## Table of effective electron mass and density for crystals that contain oxygen

The table below lists the effective electron mass and density of 10 crystals that contain oxygen, calculated with rev-vdW-DF2 in VASP.

```
crystal              electron mass (mₑ)  density (g/cm³)
SnPb3O4 (I4mm)                    0.322             8.41
AlClO (Pmmn)                      0.386             2.91
H2O (P4_2nm)                      0.451             1.63
NbInPb2O6 (Pmm2)                  0.454             7.85
MgPb3O4 (I4mm)                    0.479             7.57
ScBiSeO2 (Cmcm)                   0.522             7.12
TeH2O4 (P2_12_12_1)               0.579             4.05
Cu2SO4 (P2/c)                     0.686             4.07
PbHClO (Pnma)                     0.857             6.20
Ca2TaBiO6 (Pmm2)                  2.334             5.70
```

At 2.334 mₑ, Ca2TaBiO6 has the largest effective electron mass in the table, and SnPb3O4, at 0.322 mₑ, has the smallest. Knowing the density of a crystal in this table gives little indication of its effective electron mass.